I calculated the band gap and layer spacing of 9 sheets that contain sulfur with PBE+D3. The program used was SIESTA 5.4.2. The results are collected in the table.

| crystal | form | band gap (eV) | layer spacing (Å) |
|---|---|---|---|
| Sn4Se3S5 | 2 layers | 0.92 | 5.9674 |
| SiS2 | 2 layers | 3.08 | 6.1172 |
| GaS | 4 layers | 1.82 | 7.7726 |
| Ga2In2Se3S | 2 layers | 1.07 | 8.2078 |
| Sb2S3 | 3 layers | 0.38 | 9.1078 |
| Sb4SeS5 | 2 layers | 0.43 | 9.3157 |
| Bi2S3 | parallel, S over Bi | 0.84 | 9.4560 |
| Sb2TeSeS | 2 layers | 0.30 | 9.5849 |
| LaBiS2O | 2 layers | 0.65 | 14.0242 |

- Crystals with a larger layer spacing tend to have a smaller band gap. This is a general trend and not a strict rule.
- The trend does not hold for GaS and Sn4Se3S5. GaS has a layer spacing of 7.7726 Å, while Sn4Se3S5 has 5.9674 Å. However, GaS has a band gap of 1.82 eV, which is larger than the 0.92 eV of Sn4Se3S5.
- Another case is Bi2S3 compared with Sb2S3. Here Bi2S3 has 9.4560 Å for the layer spacing and Sb2S3 has 9.1078 Å. For the band gap, the value of Bi2S3 is 0.84 eV and that of Sb2S3 is 0.38 eV. This means that Bi2S3 has the larger layer spacing but a larger band gap.